Calculated values of Young's modulus, formation energy and bulk modulus are reported here for 15 crystals that contain cadmium. They were obtained with SevenNet 0.13.0 at the SevenNet-0+D3(BJ) level.

```
crystal            Young's modulus (GPa)  formation energy (eV/atom)  bulk modulus (GPa)
Mg2ZnCdS4 (P3m1)                      52                       -1.12                61.5
Cd2HgF6 (C2/c)                        41                       -1.92                85.1
CdCS3 (R-3c)                          33                       -0.10                55.4
CdAl2O4 (spinel)                     149                       -2.53               183.2
CdHg5Se3S3 (Pm)                       21                       -0.26                50.8
Cd2HgF6 (C2/m)                        44                       -1.92                84.8
CdTiO3 (R3c)                         137                       -2.32               132.3
Sc2Cd3SnO8 (Cm)                       64                       -2.05                97.9
MgCdSn2O6 (R3)                       144                       -1.89               141.3
CdS (wurtzite)                        37                       -0.68                59.0
CdO (zinc blende)                     45                       -1.04                95.8
Cs2CdS2O6 (R-3m)                      23                       -1.65                30.9
MgCdHgO3 (Cm)                         52                       -1.33                98.0
CdSe (wurtzite)                       32                       -0.57                50.5
HfCdO3 (R3c)                         184                       -2.62               170.5
```

CdCS3 shows the highest formation energy of all entries, -0.10 eV/atom. At the other end of the range lies HfCdO3, with -2.62 eV/atom. Crystals with a higher formation energy generally have a lower Young's modulus, although the trend is not without exceptions. Mg2ZnCdS4 and Cd2HgF6 (C2/c) provide a counterexample. The formation energy of Mg2ZnCdS4 is higher (-1.12 eV/atom against -1.92 eV/atom), but the Young's modulus of Mg2ZnCdS4 is higher (52 GPa against 41 GPa). The mean formation energy is -0.76 eV/atom for the 5 crystals that contain sulfur and -1.82 eV/atom for those that do not.